The table lists maximum gap near the Fermi level and substitution energy for 9 oxygen-doped crystals that contain nitrogen, calculated with PBEsol in VASP 6.6.1.

```
crystal     crystal structure                                                               defect  max. gap near the Fermi level (eV)  substitution energy (eV)
BC2N                   P222_1   O-doped, −0.8% biaxial strain in the (010) plane, cell of 32 atoms                                0.76                       1.3
Si5GeN8                    Cc                                            O-doped, cell of 28 atoms                                3.53                       1.0
Si3Sn3N8                  P-6                                            O-doped, cell of 28 atoms                                1.00                      -0.9
Hf3Ge3N8                   R3                                            O-doped, cell of 28 atoms                                0.76                      -1.4
Sc2GaIn2N5                R3m                                            O-doped, cell of 40 atoms                                0.97                      -2.6
Sc3Ga2N5                 C2/m                                            O-doped, cell of 30 atoms                                0.85                      -2.6
YSc2InN4               I4/mmm                                            O-doped, cell of 32 atoms                                0.60                      -2.7
Sc3Al2N5                 R-3m                                            O-doped, cell of 40 atoms                                0.48                      -2.8
Sc3AlN4                  Pmmm  O-doped, +0.75% biaxial strain in the (100) plane, cell of 32 atoms                                0.33                      -3.1
```

A larger maximum gap near the Fermi level generally goes with a higher substitution energy in this set. The trend does not hold for O-doped Sc2GaIn2N5 and O-doped BC2N. With 0.97 eV against 0.76 eV, the maximum gap near the Fermi level of O-doped Sc2GaIn2N5 is larger, while its substitution energy, -2.6 eV against 1.3 eV, is lower.

Only neutral defects are considered. Atoms are exchanged with the pure elements.